Computed outward shift of the neighbours and maximum shift of a host atom for a set of point defects in crystals that contain selenium

Listed below are the outward shift of the neighbours and maximum shift of a host atom of 13 point defects in crystals that contain selenium, each of them calculated at the PBEsol level with the unnamed code.

```
crystal      crystal structure                                                              defect  mean outward shift of neighbours (Å)  max. shift of a host atom (Å)
MgCdSeS                   Pmm2                                  S-on-Se antisite, cell of 32 atoms                                -0.090                            0.1
Sn2Pb5Se3S4               Imm2                           S vacancy (site 4 of 4), cell of 27 atoms                                -0.069                            0.1
TaMo3Se8                     –                   Se vacancy (site 2 of 4), sheet, cell of 35 atoms                                -0.003                            0.1
Zn2BeTeSe2                P3m1                                 Zn-on-Te antisite, cell of 24 atoms                                 0.054                            0.1
WTeSe                        –                                 Se vacancy, sheet, cell of 35 atoms                                -0.074                            0.2
ZrTaTe2Se2                P2/m                                 Te-on-Ta antisite, cell of 24 atoms                                 0.145                            0.2
Ga2HgSe4                   I-4                   Hg-on-Ga antisite (site 1 of 2), cell of 35 atoms                                 0.201                            0.2
MnBi2Se4                  C2/m                   Bi-on-Mn antisite (site 1 of 2), cell of 28 atoms                                 0.213                            0.3
Hf3Se2S4                     –                                 Se vacancy, sheet, cell of 26 atoms                                 0.295                            0.3
HfSn3SeS7                  R3m                           S vacancy (site 1 of 3), cell of 23 atoms                                 0.164                            0.5
Bi2Sb2Te5Se                  –  Te-on-Bi antisite (next to 1 Se and 5 Te), sheet, cell of 20 atoms                                 0.074                            0.5
Cd4HgTe4Se                Imm2                         Te vacancy (next to 4 Cd), cell of 29 atoms                                -0.372                            0.8
ZnCd4Te4Se               I-4m2         Cd-on-Te antisite (next to 2 Cd and 2 Zn), cell of 30 atoms                                -0.063                            0.9
```

Of all the crystals listed, the Se vacancy in Hf3Se2S4 shows the largest outward shift of the neighbours (0.295 Å), while the smallest outward shift of the neighbours belongs to the Te vacancy in Cd4HgTe4Se (-0.372 Å). No clear relation between the outward shift of the neighbours and the maximum shift of a host atom emerges from these results. For the 3 crystals that contain cadmium, the outward shift of the neighbours averages -0.175 Å, whereas for the remaining crystals it averages 0.100 Å.